We look at 14 chlorine-doped crystals. Their distance to the site's neighbours and maximum gap near the Fermi level were calculated with PBEsol. The code was the unnamed code.

| crystal | crystal structure | defect | mean distance to neighbours (Å) | max. gap near the Fermi level (eV) |
|---|---|---|---|---|
| SiN2 | Pa-3 | Cl-doped, cell of 48 atoms | 2.091 | 2.4 |
| CuPN2 | I-42d | Cl-doped, cell of 32 atoms | 2.164 | 0.7 |
| HfGeO4 | I4_1/a | Cl-doped, cell of 24 atoms | 2.344 | 2.8 |
| TiO2 | Pbcn | Cl-doped, cell of 24 atoms | 2.349 | 2.5 |
| MgZn5O6 | P3m1 | Cl-doped, cell of 36 atoms | 2.418 | 0.7 |
| MgZnO2 | R-3m | Cl-doped, cell of 28 atoms | 2.420 | 2.3 |
| SnO2 | P4_2/mnm | Cl-doped, cell of 48 atoms | 2.439 | 0.6 |
| Hf2TiVO8 | Pm | Cl-doped, cell of 24 atoms | 2.480 | 2.6 |
| WSeS | – | Cl-doped, sheet, cell of 36 atoms | 2.490 | 1.5 |
| Sc2O3 | C2/m | Cl-doped, cell of 30 atoms | 2.511 | 3.5 |
| ZnTe | zinc blende | Cl-doped, cell of 32 atoms | 2.617 | 1.0 |
| GaP | zinc blende | Cl-doped, cell of 32 atoms | 2.637 | 1.1 |
| Zn5Cd2Se2S5 | R3m | Cl-doped, cell of 42 atoms | 2.641 | 1.1 |
| Ga2TeS2 | I4_1md | Cl-doped, cell of 30 atoms | 2.752 | 1.1 |

In this table, maximum gap near the Fermi level and distance to the site's neighbours show no clear relation. Cl-doped Sc2O3 has the largest maximum gap near the Fermi level, at 3.5 eV. Cl-doped SnO2 has the smallest, at 0.6 eV.